For 13 crystals of three elements, the table gives bulk modulus, volume per atom and minimum optical phonon frequency as calculated with EAM in LAMMPS 22 Jul 2025.

```
crystal	bulk modulus (GPa)	volume per atom (Å³)	min. optical phonon at Γ (cm⁻¹)
FeCoNi2 (Cmmm)	164.06	11.1	112.23
Co2Ni2Cu (Immm)	167.40	11.2	103.35
FeNi6Pt (Pmm2)	179.07	11.1	95.59
CoNi2Pt (Cmmm)	200.48	11.6	88.48
Fe3Ni8Au (Pmmm)	149.36	11.6	81.80
Fe14CoNi (Cmmm)	170.46	11.7	81.17
TiAgPd2 (Pmmn)	143.62	16.3	72.80
AgAu3Pd2 (C2/m)	166.75	16.1	67.03
FeNi9Pt2 (Cmmm)	196.44	11.2	64.38
Cu2AgPt (R3m)	141.55	13.9	54.88
Fe7PdPt8 (Cmmm)	224.86	13.1	49.45
AlCo3Cu4 (P3m1)	101.73	12.0	33.34
Fe2Ni3Pd3 (Pm)	150.89	12.7	33.20
```

- On the whole, the crystals with a larger volume per atom are those with a lower minimum optical phonon frequency, with some exceptions.
- TiAgPd2 runs against this: its volume per atom is larger than that of AlCo3Cu4 (16.3 Å³ against 12.0 Å³), yet its minimum optical phonon frequency, 72.80 cm⁻¹, is higher than the 33.34 cm⁻¹ of AlCo3Cu4.
- Likewise, Fe14CoNi has a larger volume per atom than FeNi9Pt2 (11.7 Å³ vs. 11.2 Å³), and still the minimum optical phonon frequency of Fe14CoNi, 81.17 cm⁻¹, is higher than that of FeNi9Pt2, 64.38 cm⁻¹.
- A mean minimum optical phonon frequency of 82.53 cm⁻¹ belongs to the 8 crystals that contain nickel. For the remaining crystals it is 55.50 cm⁻¹.